What follows are calculated Young's modulus and basal-plane lattice thermal conductivity at 300 K for 6 crystals of three elements. I did the calculations in VASP at the PBEsol level. Unlike the other columns, the mean atomic mass needs no calculation. The formula determines it.

| crystal | Young's modulus (GPa) | basal-plane lattice thermal conductivity at 300 K (W/(m K)) | mean atomic mass (u) |
|---|---|---|---|
| InAlSb2 (P3m1) | 61.8 | 12.9 | 96 |
| Al2CO (I-42d) | 201.2 | 40.9 | 20 |
| CdGeP2 (I-42d) | 95.0 | 13.7 | 62 |
| KLaS2 (R-3m) | 60.0 | 4.5 | 61 |
| KMgP (P4/nmm) | 53.0 | 5.3 | 31 |
| LuCuS2 (P3m1) | 101.7 | 7.8 | 76 |

As far as I can see, basal-plane lattice thermal conductivity at 300 K and Young's modulus tend to rise together here. An exception I noticed is InAlSb2: its basal-plane lattice thermal conductivity at 300 K of 12.9 W/(m K) is above the 7.8 W/(m K) of LuCuS2, but its Young's modulus, 61.8 GPa, is lower than the 101.7 GPa I get for LuCuS2.